Band gap and formation energy computed for crystals of space group Imma

The table lists the band gap and formation energy of 6 crystals of space group Imma, calculated with PBE+D3 in CP2K 2026.2.

| crystal | band gap (eV) | formation energy (eV/atom) |
|---|---|---|
| CaZn2 | 0.00 | -0.27 |
| LaZn2 | 0.00 | -0.33 |
| NaBiSe2 | 0.00 | -0.71 |
| Ag2IBr | 0.58 | -0.45 |
| AlGaH6 | 1.15 | 0.13 |
| RbNa3F4 | 4.94 | -2.65 |

Knowing the band gap of a crystal in this table tells little about its formation energy.